The table below lists the lattice parameter c and elastic constant C33 of 12 crystals of space group P31m, all calculated with Stillinger-Weber in LAMMPS 22 Jul 2025.

| crystal | c (Å) | C33 (GPa) |
|---|---|---|
| Zn6TeS5 | 6.4065 | 120 |
| Zn3Hg3TeSe2S3 | 6.7357 | 111 |
| Zn6Te3SeS2 | 6.7443 | 122 |
| Zn3Cd3TeSe3S2 | 6.7489 | 118 |
| Cd5HgSeS5 | 6.7760 | 115 |
| Zn3Hg3TeSe3S2 | 6.8097 | 109 |
| Hg3SeS2 | 6.8513 | 98 |
| Cd6TeS5 | 6.8545 | 112 |
| Zn6Te5S | 6.8984 | 102 |
| Zn6Te5Se | 6.9569 | 94 |
| Cd6TeSe3S2 | 6.9746 | 102 |
| CdHg5Te6 | 7.4628 | 67 |

Taken as a whole, the entries with a larger lattice parameter c show a lower elastic constant C33 in most cases. The trend does not hold for Zn3Cd3TeSe3S2 and Zn3Hg3TeSe2S3. Although the lattice parameter c of Zn3Cd3TeSe3S2 is larger (6.7489 Å compared with 6.7357 Å), its elastic constant C33 of 118 GPa is higher than the 111 GPa of Zn3Hg3TeSe2S3. Likewise, Cd6TeS5 has a larger lattice parameter c than Zn3Hg3TeSe3S2 (6.8545 Å and 6.8097 Å, respectively), but a higher elastic constant C33 (112 GPa and 109 GPa). Among the crystals listed, Zn6Te3SeS2 has the highest elastic constant C33, at 122 GPa, while CdHg5Te6 has the lowest, at 67 GPa.